This entry collects 17 crystals of space group I-42m. For each one, the Debye temperature and elastic constant C33 were calculated with PBEsol, and the runs were done in the unnamed code.

```
crystal,elastic Debye temperature (K),C33 (GPa)
ZnCu2GeSe4,270.4,93
Al4SbAsP2,399.9,107
AlAgHg2Se4,174.7,65
Zn2AlCuTe4,233.8,75
AlCd2AuSe4,182.8,73
CaRu4Sn6,311.7,197
ZnCu2PbS4,261.5,92
Cu3AsS4,345.4,111
Ag2HgGeSe4,170.8,68
HfZnCu2S4,225.1,101
Mg2GaAgS4,288.7,75
Al2CuAgS4,333.1,105
Zr3GeO8,499.6,339
Zn2GaAgS4,308.2,97
Zn2AlCuS4,379.1,115
Tl2HgSiTe4,128.2,56
Mg2InAgS4,254.4,69
```

Of all entries, Zr3GeO8 has the highest elastic constant C33 (339 GPa) and Tl2HgSiTe4 has the lowest elastic constant C33 (56 GPa). As a rough rule in this set, the higher the elastic constant C33, the higher the Debye temperature, with some pairs breaking the pattern. The trend does not hold for HfZnCu2S4 compared with Mg2GaAgS4. Although HfZnCu2S4 has the higher elastic constant C33, 101 GPa against 75 GPa, its Debye temperature of 225.1 K is lower than the 288.7 K of Mg2GaAgS4. For the 3 entries that contain germanium, the elastic constant C33 averages 167 GPa. For all other entries the average is 96 GPa.